Crystals of the CsCl type: density and mean nearest-neighbour distance

Calculated values of density and mean nearest-neighbour distance follow for 15 crystals of the CsCl type. Method: OFR2. Program: VASP. The calculations do not give the mean atomic mass. The formula fixes it.

| crystal | mean atomic mass (u) | density (g/cm³) | mean nearest-neighbour distance (Å) |
|---|---|---|---|
| AuSn | 158 | 12.33 | 3.02 |
| InAu | 156 | 12.78 | 2.97 |
| WMo | 140 | 14.89 | 2.73 |
| CuAu | 130 | 15.17 | 2.65 |
| VPt | 123 | 13.79 | 2.68 |
| CuAg | 86 | 10.11 | 2.63 |
| CuPd | 85 | 10.83 | 2.57 |
| VRh | 77 | 9.31 | 2.61 |
| VRu | 76 | 9.56 | 2.58 |
| GaCo | 64 | 9.41 | 2.45 |
| AlRu | 64 | 8.06 | 2.58 |
| FeCo | 57 | 8.63 | 2.43 |
| VCu | 57 | 7.61 | 2.53 |
| MnNi | 57 | 7.88 | 2.50 |
| MnFe | 55 | 8.54 | 2.41 |

Crystals with a higher mean atomic mass mostly have a larger mean nearest-neighbour distance as well. GaCo and VCu go against this. GaCo has the higher mean atomic mass (64 u against 57 u), yet its mean nearest-neighbour distance is smaller: 2.45 Å against 2.53 Å. The mean nearest-neighbour distance of AuSn is the largest in the set (3.02 Å). The mean nearest-neighbour distance of MnFe is the smallest (2.41 Å).